# Calculated elastic constant C13 and minimum direct gap for crystals of space group I-4m2

For 21 crystals of space group I-4m2 we have calculated the elastic constant C13 and minimum direct gap with PBEsol, using the unnamed code, and the results are collected in the following table.

| crystal | C13 (GPa) | minimum direct gap (eV) |
|---|---|---|
| Mg5Te4S | 35 | 2.1 |
| MgZn2Hg2Te5 | 37 | 0.3 |
| AlGa4Sb5 | 38 | 0.2 |
| AlGa2Sb3 | 38 | 0.4 |
| Be4CdTe5 | 41 | 1.6 |
| Mg2Cd3Se5 | 44 | 1.2 |
| Mg2Zn2HgSe5 | 47 | 0.9 |
| AlGa2In2As5 | 48 | 0.2 |
| Mg2Cd3S5 | 53 | 1.8 |
| Mg2Zn3SeS4 | 56 | 2.3 |
| Cd5S4O | 61 | 0.6 |
| MgZn4S5 | 62 | 2.2 |
| ZrHfSi2S8 | 62 | 1.7 |
| Si4PbC5 | 125 | 0.8 |
| LaTaSi2O8 | 128 | 3.2 |
| Si4GeC5 | 134 | 1.5 |
| NbGaO4 | 143 | 2.1 |
| ZrHfGe2O8 | 143 | 4.2 |
| Hf2TiSiO8 | 145 | 3.8 |
| Hf2SiGeO8 | 147 | 4.8 |
| TiSiO4 | 155 | 2.4 |

In the table, TiSiO4 has the highest elastic constant C13 and Mg5Te4S the lowest, with values of 155 GPa and 35 GPa respectively. On the whole, crystals with a higher elastic constant C13 also tend to have a larger minimum direct gap, although the trend is not without exceptions. Looking closely, Cd5S4O and Mg5Te4S do not fit the pattern. The elastic constant C13 is 61 GPa for Cd5S4O and 35 GPa for Mg5Te4S, while the minimum direct gap is 0.6 eV for Cd5S4O and 2.1 eV for Mg5Te4S, so the minimum direct gap of Cd5S4O is smaller. For the 7 crystals that contain oxygen, the mean elastic constant C13 is 132 GPa, and for all the others it is 59 GPa.